**Computed work function and density of states near the Fermi level of selected single layers that contain tellurium**

The table below lists the work function and density of states near the Fermi level of 10 single layers that contain tellurium, calculated with PBE in VASP.

\begin{tabular}{lrr}
\hline
crystal & work function (eV) & DOS within 0.2 eV of the Fermi level (states/eV per atom) \\
\hline
Ta2Te2C & 4.24 & 0.20 \\
W4Te7S & 4.35 & 0.19 \\
Cd2TeSe & 4.70 & 0.23 \\
Cd4Te3Se & 4.75 & 0.21 \\
LaLuTe6 & 4.84 & 0.22 \\
Sn4Te7S & 5.02 & 0.40 \\
In4GeSnTe8 & 5.04 & 0.26 \\
GeSn2Te6 & 5.09 & 0.70 \\
SnTe2 & 5.16 & 0.51 \\
HfSnTe4 & 5.25 & 0.34 \\
\hline
\end{tabular}

Where the density of states near the Fermi level is higher, the work function is mostly larger as well. GeSn2Te6 goes against this trend. Its density of states near the Fermi level is higher than that of HfSnTe4, 0.70 states/eV per atom against 0.34 states/eV per atom. Yet its work function is smaller, 5.09 eV against 5.25 eV. Among the 5 crystals that contain tin, the density of states near the Fermi level averages 0.44 states/eV per atom, while the others average 0.21 states/eV per atom. The density of states near the Fermi level ranges from 0.19 states/eV per atom for W4Te7S to 0.70 states/eV per atom for GeSn2Te6.